The table lists the distance to the site's neighbours, density of states near the Fermi level and change in volume per atom of 7 point defects in crystals that contain cadmium, calculated with PBEsol in VASP.

```
crystal,crystal structure,defect,mean distance to neighbours (Å),DOS within 0.4 eV of the Fermi level (states/eV per atom),change in volume (%)
CdPbTe2,R-3m,25% Al,2.9463,0.19,-3.495
Al5Cd2,I4/mmm,"Li-doped, cell of 35 atoms",2.9112,0.37,-1.269
Cd3Ni,Cu3Au type,8.33% Au,2.8707,0.45,-1.080
Cd,hcp,2.78% Al,2.8971,0.25,-0.349
SrInCdSb2,P3m1,8.33% Sn,2.9110,0.27,-0.319
ZnCdPt2,P4/mmm,"Sn-doped, cell of 32 atoms",2.8821,0.23,0.321
Cd2SO,Cmmm,"Cl-doped, +0.5% biaxial strain in the (110) plane, cell of 32 atoms",2.6083,0.05,0.857
```

The change in volume per atom ranges from -3.495 % for CdPbTe2 with 25% Al to 0.857 % for Cl-doped Cd2SO. Crystals with a larger distance to the site's neighbours tend to have a smaller change in volume per atom. SrInCdSb2 with 8.33% Sn and Cd3Ni with 8.33% Au depart from this tendency. SrInCdSb2 with 8.33% Sn has the larger distance to the site's neighbours (2.9110 Å against 2.8707 Å), yet its change in volume per atom (-0.319 %) is larger than that of Cd3Ni with 8.33% Au (-1.080 %).